# The band gap, formation energy and lattice parameter a of crystals of space group Fm-3m that contain oxygen, as calculated

For 12 crystals of space group Fm-3m that contain oxygen, the band gap, formation energy and lattice parameter a were calculated with LAK, using VASP 6.6.1, and are collected in the following table. The mean atomic mass in the table was not calculated but follows from the formula of each crystal.

```json
[
  {"crystal": "Ba2TaAlO6", "band gap (eV)": 4.2, "mean atomic mass (u)": 57.9, "formation energy (eV/atom)": -3.336, "a (Å)": 8.04},
  {"crystal": "Ba2YTaO6", "band gap (eV)": 4.1, "mean atomic mass (u)": 64.1, "formation energy (eV/atom)": -3.553, "a (Å)": 8.53},
  {"crystal": "Ba2TiSnO6", "band gap (eV)": 3.4, "mean atomic mass (u)": 53.7, "formation energy (eV/atom)": -3.011, "a (Å)": 8.20},
  {"crystal": "Ca2ZrTiO6", "band gap (eV)": 3.1, "mean atomic mass (u)": 31.5, "formation energy (eV/atom)": -3.432, "a (Å)": 8.02},
  {"crystal": "Sr2HfPbO6", "band gap (eV)": 3.0, "mean atomic mass (u)": 65.7, "formation energy (eV/atom)": -2.814, "a (Å)": 8.39},
  {"crystal": "Ba2ZrTiO6", "band gap (eV)": 2.9, "mean atomic mass (u)": 51.0, "formation energy (eV/atom)": -3.562, "a (Å)": 8.27},
  {"crystal": "Li2TaNbO6", "band gap (eV)": 2.6, "mean atomic mass (u)": 38.4, "formation energy (eV/atom)": -2.802, "a (Å)": 7.91},
  {"crystal": "Na2TaNbO6", "band gap (eV)": 2.5, "mean atomic mass (u)": 41.6, "formation energy (eV/atom)": -2.895, "a (Å)": 7.93},
  {"crystal": "SrCaTi2O6", "band gap (eV)": 2.5, "mean atomic mass (u)": 31.9, "formation energy (eV/atom)": -3.481, "a (Å)": 7.83},
  {"crystal": "K2TaNbO6", "band gap (eV)": 2.3, "mean atomic mass (u)": 44.8, "formation energy (eV/atom)": -2.959, "a (Å)": 8.04},
  {"crystal": "Sr2YFeO6", "band gap (eV)": 1.0, "mean atomic mass (u)": 41.6, "formation energy (eV/atom)": -2.750, "a (Å)": 8.11},
  {"crystal": "Sr2LuFeO6", "band gap (eV)": 0.9, "mean atomic mass (u)": 50.2, "formation energy (eV/atom)": -2.767, "a (Å)": 8.04}
]
```

A tendency can be seen for the lattice parameter a to be larger where the mean atomic mass is higher. This does not hold for Ba2TaAlO6 and Ba2ZrTiO6. The mean atomic mass of Ba2TaAlO6 is higher (57.9 u against 51.0 u), but its lattice parameter a is smaller, at 8.04 Å against 8.27 Å. When one element is exchanged for heavier members of the same group, as in Li2TaNbO6 7.91 Å, Na2TaNbO6 7.93 Å, K2TaNbO6 8.04 Å, the lattice parameter a rises at each step. A mean lattice parameter a of 8.26 Å is found for the 4 crystals that contain barium, compared with 8.03 Å for the rest.